**Computed mean nearest-neighbour distance and ionisation energy for a set of films that contain zinc**

This entry collects mean nearest-neighbour distance and ionisation energy for 12 films that contain zinc. The values come from PBEsol calculations carried out in GPAW 26.7.0.

\begin{tabular}{lrrrr}
\hline
crystal & crystal structure & film & mean nearest-neighbour distance (Å) & ionisation energy (eV) \\
\hline
KZnP(11-20) & P6\_3/mmc & 8.1 Å & 2.541 & 3.849 \\
SrZn2P2(11-20) & P-3m1 & 8.1 Å & 2.493 & 3.904 \\
SrZnAsF(100) & – & 8 Å, As at the surface & 2.420 & 3.656 \\
ZnPbPF(100) & P4/nmm & 5.9 Å & 2.384 & 4.842 \\
Zn3HgS4(010) & Cm & 9.6 Å & 2.310 & 5.932 \\
MgZn4S5(100) & I-4 & 4.3 Å & 2.223 & 6.366 \\
ZnSnTeC(11-20) & R3m & 3.8 Å & 2.170 & 5.110 \\
Mg3Zn2O5(001) & Immm & 15.0 Å & 2.070 & 4.307 \\
Zn2CdO3(100) & Cmc2\_1 & 10.1 Å & 1.957 & 6.379 \\
Ta2ZnO6(100) & P4\_2/mnm & 9.5 Å & 1.905 & 7.716 \\
ZnGeN2(010) & P2\_1/c & 9.6 Å & 1.871 & 5.864 \\
ZnSiO3(11-20) & R3m & 7.8 Å & 1.752 & 7.078 \\
\hline
\end{tabular}

Crystals with a higher ionisation energy generally have a smaller mean nearest-neighbour distance, though not without exception. Zn3HgS4(010) does not follow this pattern: its ionisation energy is higher than that of Mg3Zn2O5(001) (5.932 eV against 4.307 eV), yet its mean nearest-neighbour distance is larger (2.310 Å against 2.070 Å).

The same departure is seen for MgZn4S5(100) relative to ZnGeN2(010), where MgZn4S5(100) has the higher ionisation energy (6.366 eV against 5.864 eV) and yet a mean nearest-neighbour distance that is larger (2.223 Å versus 1.871 Å). The mean nearest-neighbour distance ranges from 1.752 Å for ZnSiO3(11-20) to 2.541 Å for KZnP(11-20).